**Calculated band gaps of crystals that contain hafnium**

Listed below are the band gaps of 7 crystals that contain hafnium, as calculated with PW91 using PySCF 2.15.1. All calculations were performed on structures previously relaxed with r2SCAN. The mean atomic mass is given for reference and is derived from the chemical formula alone.

```
crystal	structure	band gap (eV)	mean atomic mass (u)
ZrHf3O8	P-42m	4.431	63
ZrHf2TiO8	P-42m	3.361	52
ZrHfTi2O8	P422	2.897	41
HfTiPb2O6	R3m	2.443	74
HfTiPb2O6	P4mm	2.356	74
HfB2	P6/mmm	0.000	67
HfSnSe4	P4/mmm	0.000	102
```

The mean atomic masses and band gaps in the table are broadly anticorrelated: crystals with a higher mean atomic mass mostly show a smaller band gap. This trend is not followed by ZrHf3O8 and ZrHfTi2O8. For ZrHf3O8, the mean atomic mass is 63 u and the band gap is 4.431 eV, while for ZrHfTi2O8 they are 41 u and 2.897 eV. Thus the mean atomic mass of ZrHf3O8 is higher, but its band gap is larger. A mean band gap of 3.563 eV is obtained for the 3 crystals that contain zirconium, compared with 1.200 eV for the rest.